Crystals of the CdI2 type compared by minimum optical phonon frequency, volume per atom and lattice parameter c

We calculated the minimum optical phonon frequency, volume per atom and lattice parameter c of 8 crystals of the CdI2 type with LDA, running the calculations in the unnamed plane-wave code. The table gathers the results.

\begin{tabular}{lrrr}
\hline
crystal & min. optical phonon at Γ (cm⁻¹) & volume per atom (Å³) & c (Å) \\
\hline
Co2W & 62.75 & 11.72 & 2.53 \\
HfTe2 & 105.98 & 27.64 & 6.50 \\
RhTe2 & 120.66 & 22.85 & 5.25 \\
Ta2W & 125.79 & 16.48 & 2.80 \\
Nb2W & 149.31 & 16.42 & 2.77 \\
PtSe2 & 165.20 & 19.25 & 4.76 \\
WMo2 & 178.23 & 15.17 & 2.70 \\
PtS2 & 298.74 & 16.58 & 4.53 \\
\hline
\end{tabular}

Of all the crystals listed, HfTe2 has the largest volume per atom and Co2W the smallest volume per atom, with 27.64 Å³ and 11.72 Å³. Sort the crystals by lattice parameter c and then by volume per atom, and you get exactly the same order both times.